This table holds calculated energy above the bulk and band gap of 12 sheets that contain sulfur. Method: PBE+D3(BJ), program: VASP.

```json
[
  {"crystal": "TiWSe2S2", "form": "single layer", "energy above the bulk (J/m²)": 0.6, "band gap (eV)": 0.000},
  {"crystal": "NbGaSe2S2", "form": "single layer", "energy above the bulk (J/m²)": 0.4, "band gap (eV)": 0.000},
  {"crystal": "ZnAl2S4", "form": "2 layers", "energy above the bulk (J/m²)": 0.9, "band gap (eV)": 0.000},
  {"crystal": "Nb2SnS6", "form": "2 layers", "energy above the bulk (J/m²)": 0.5, "band gap (eV)": 0.000},
  {"crystal": "ZrTiSe2S2", "form": "single layer", "energy above the bulk (J/m²)": 0.5, "band gap (eV)": 0.000},
  {"crystal": "Bi2Sb2Te5S", "form": "3 layers", "energy above the bulk (J/m²)": 0.4, "band gap (eV)": 0.310},
  {"crystal": "Sn3Se5S", "form": "2 layers", "energy above the bulk (J/m²)": 0.4, "band gap (eV)": 0.755},
  {"crystal": "Sb4Se5S", "form": "2 layers", "energy above the bulk (J/m²)": 0.5, "band gap (eV)": 0.849},
  {"crystal": "ZrS2", "form": "4 layers", "energy above the bulk (J/m²)": 0.4, "band gap (eV)": 0.892},
  {"crystal": "In2Se2S", "form": "single layer", "energy above the bulk (J/m²)": 0.3, "band gap (eV)": 0.993},
  {"crystal": "Pt2Sn2SeS7", "form": "2 layers", "energy above the bulk (J/m²)": 0.4, "band gap (eV)": 1.130},
  {"crystal": "Ga4TeSe2S", "form": "2 layers", "energy above the bulk (J/m²)": 0.3, "band gap (eV)": 1.350}
]
```

The energy above the bulk and the band gap tend to move in opposite directions: a higher energy above the bulk mostly comes with a smaller band gap. Sb4Se5S does not fit this trend. Its energy above the bulk is higher than that of NbGaSe2S2 (0.5 J/m² against 0.4 J/m²), yet its band gap is larger (0.849 eV against 0.000 eV).